Crystals that contain selenium: density, formation energy and volume per atom

We calculated the density, formation energy and volume per atom of 8 crystals that contain selenium. The method was PBE, and the program was VASP 6.6.1.

<table>
<tr><th>crystal</th><th>structure</th><th>density (g/cm³)</th><th>formation energy (eV/atom)</th><th>volume per atom (Å³)</th></tr>
<tr><td>GaSbSe3</td><td>Cc</td><td>4.8</td><td>-0.372</td><td>29.3</td></tr>
<tr><td>Cd8Te3Se4S</td><td>P3m1</td><td>5.3</td><td>-0.538</td><td>31.7</td></tr>
<tr><td>Hg4TeSeS2</td><td>R3m</td><td>7.4</td><td>-0.128</td><td>30.3</td></tr>
<tr><td>CaZr2SnSe6</td><td>P4/mmm</td><td>4.8</td><td>-0.910</td><td>28.5</td></tr>
<tr><td>Ge3SnTe2SeS</td><td>Pm</td><td>5.5</td><td>-0.189</td><td>26.7</td></tr>
<tr><td>Zn4Cd4TeSe3S4</td><td>Pm</td><td>4.9</td><td>-0.626</td><td>25.4</td></tr>
<tr><td>Ni2SeS</td><td>P-3m1</td><td>6.6</td><td>-0.238</td><td>14.5</td></tr>
<tr><td>Al8Te3Se2S3</td><td>P4mm</td><td>3.4</td><td>-0.196</td><td>25.9</td></tr>
</table>

The volume per atom ranges from 14.5 Å³ for Ni2SeS to 31.7 Å³ for Cd8Te3Se4S. The volume per atom does not follow the density in any clear way here. Mean atomic mass over volume per atom gives the density. The mass is in u and the volume in Å³. A factor of 1.6605 then gives g/cm³.